# Lattice parameter a and net spin moment per atom of crystals of space group F-43m that contain oxygen, a worked exercise

Consider the following 10 crystals of space group F-43m that contain oxygen. Their lattice parameter a and net spin moment per atom were calculated using VASP 6.6.1 at the LDA level, and the results are given in the table.

| crystal | a (Å) | net moment per atom (μB) |
|---|---|---|
| V4ZnCdO8 | 8.292 | 0.14 |
| ZnCdNi4O8 | 8.220 | 0.25 |
| MgCdNi4O8 | 8.236 | 0.24 |
| V4CdHgO8 | 8.594 | 0.53 |
| V4BeCdO8 | 8.076 | 0.14 |
| MgV4CdO8 | 8.302 | 0.14 |
| CdNi4HgO8 | 8.395 | 0.17 |
| GaIn4CuO8 | 8.841 | 0.02 |
| CaCdNi4O8 | 8.394 | 0.26 |
| Fe4SiGeO8 | 8.163 | 1.14 |

In this table there is no clear relation between the net spin moment per atom and the lattice parameter a. At one end of the range of lattice parameters a stands GaIn4CuO8, with 8.841 Å. At the other end is V4BeCdO8, with 8.076 Å.